# Calculated formation energy, mean nearest-neighbour distance and density for crystals that contain boron

This table holds the formation energy, mean nearest-neighbour distance and density of 12 crystals that contain boron, calculated with PET-OMat-S in UPET 0.3.1.

| crystal | structure | formation energy (eV/atom) | mean nearest-neighbour distance (Å) | density (g/cm³) |
|---|---|---|---|---|
| Na3BS3 | C2/c | -0.9657 | 2.257 | 1.967 |
| B2BiAs | P-4m2 | 0.5277 | 2.196 | 7.331 |
| LiHgB2C2 | P-3m1 | 0.0036 | 1.922 | 6.618 |
| NbFeB | P-62m | -0.5359 | 2.283 | 7.931 |
| Hf4Mo2BN | P-3m1 | -0.3767 | 2.457 | 12.025 |
| Nb2CrB2 | P4/mbm | -0.6182 | 2.188 | 7.438 |
| CeB6 | Pm-3m | -0.5048 | 1.835 | 4.864 |
| VMnB2 | Amm2 | -0.6475 | 1.989 | 6.088 |
| MnFeB8 | P2/m | -0.2203 | 1.775 | 4.550 |
| Al2B3P2N3 | Cm | -0.5944 | 1.717 | 3.107 |
| Al2B2SbP3 | Fmm2 | -0.0821 | 2.156 | 3.409 |
| GaAgB4C4 | P2/m | 0.1863 | 1.690 | 4.230 |

I get the highest formation energy for B2BiAs, at 0.5277 eV/atom, and the lowest formation energy for Na3BS3, at -0.9657 eV/atom. The mean nearest-neighbour distance and the formation energy do not appear to be related in any clear way here.